Here are 11 point defects in crystals that contain selenium. The columns show maximum atomic spin moment and maximum gap near the Fermi level. These are calculated values. The method is PBE, and the program is VASP 6.6.1.

```
crystal      crystal structure                                                               defect  max. spin moment of an atom (μB)  max. gap near the Fermi level (eV)
ScSb3Te4Se2                  –                                    Ti-doped, sheet, cell of 20 atoms                              0.72                               0.672
MgZnSeS                   P3m1                                     H interstitial, cell of 37 atoms                              0.18                               1.295
GeSnSe4                    I-4  Ga-doped, +1.5% biaxial strain in the (001) plane, cell of 30 atoms                              0.07                               1.416
KNaLi2Se2                 P4mm                       12.5% P, +1% biaxial strain in the (001) plane                              0.29                               1.542
GaInSeS                      –                                    Zn-doped, sheet, cell of 36 atoms                              0.16                               0.878
CdSe               zinc blende                                           Cu-doped, cell of 32 atoms                              0.24                               0.312
GaSe                         –                                                      5.56% As, sheet                              0.19                               1.216
AlCuSiSe4                  I-4                                         Al vacancy, cell of 34 atoms                              0.12                               1.206
BiSbSe3                      –                                                      14.3% Mn, sheet                              3.73                               0.330
AlInHgSe2S2                 C2                                         In vacancy, cell of 34 atoms                              0.27                               0.664
La2SeO2                  P-3m1                                           As-doped, cell of 30 atoms                              0.29                               1.633
```

Sort the crystals by maximum gap near the Fermi level. The maximum atomic spin moment then shows no clear order. The top value of the maximum gap near the Fermi level belongs to As-doped La2SeO2: 1.633 eV. The bottom value belongs to Cu-doped CdSe: 0.312 eV.